For 10 crystals that contain tin, the following table gives the Fermi velocities. These values come from calculations with WC, carried out in Elk 10.4.9. The structures used here were not relaxed with the same method but had been relaxed beforehand with PBEsol. Unlike the other columns, the mean atomic mass is not computed from the calculations. It is fixed by the formula alone.

| crystal | structure | mean atomic mass (u) | mean Fermi velocity (×10⁵ m/s) |
|---|---|---|---|
| GaCuSn | I4mm | 84 | 11.296 |
| NiPd2Sn | P4/mmm | 98 | 1.749 |
| LiPd2Sn | Heusler | 85 | 8.659 |
| InCuSn | I4mm | 99 | 10.729 |
| CuSn | NiAs type | 91 | 11.818 |
| PtSn2 | fluorite | 144 | 9.015 |
| AuSn | NiAs type | 158 | 11.499 |
| AlAu2Sn | P-6m2 | 135 | 10.758 |
| NiPt2Sn | P4/mmm | 142 | 2.365 |
| SnH2 | I4/mmm | 40 | 10.767 |

For this set of crystals, the mean atomic mass and the Fermi velocity vary largely independently of one another. The 3 crystals that contain copper have a mean Fermi velocity of 11.281 ×10⁵ m/s, compared with 7.830 ×10⁵ m/s for the remaining ones. The two ends of the table in Fermi velocity are CuSn, with 11.818 ×10⁵ m/s, and NiPd2Sn, with 1.749 ×10⁵ m/s, the former having the highest Fermi velocity and the latter the lowest Fermi velocity.